Table of distance to the site's neighbours and density of states near the Fermi level for point defects in crystals that contain hafnium

Below are the distance to the site's neighbours and density of states near the Fermi level for 8 point defects in crystals that contain hafnium. All values were calculated with rev-vdW-DF2 using VASP.

| crystal | crystal structure | defect | mean distance to neighbours (Å) | DOS within 0.4 eV of the Fermi level (states/eV per atom) |
|---|---|---|---|---|
| HfNbTe4 | P-6m2 | 25% As | 2.586 | 0.620 |
| HfTe2 | CdI2 type | La-doped, cell of 27 atoms | 3.111 | 0.258 |
| HfTiSe2S2 | P2/m | Al-doped, cell of 24 atoms | 2.499 | 0.221 |
| HfTeSe | P-6m2 | 25% Ta | 2.811 | 0.540 |
| HfVS4 | P-3m1 | Fe-doped, cell of 24 atoms | 2.353 | 0.484 |
| Hf3Te3Se2S | P3m1 | 8.33% Cl | 2.644 | 0.273 |
| HfPtTeSe3 | Pm | 16.7% I | 2.850 | 0.444 |
| HfTaSe4 | P-3m1 | Nb-doped, cell of 24 atoms | 2.638 | 0.362 |

No clear connection between distance to the site's neighbours and density of states near the Fermi level appears among the crystals listed. For the 5 crystals that contain tellurium, the distance to the site's neighbours averages 2.800 Å. The other crystals average 2.497 Å.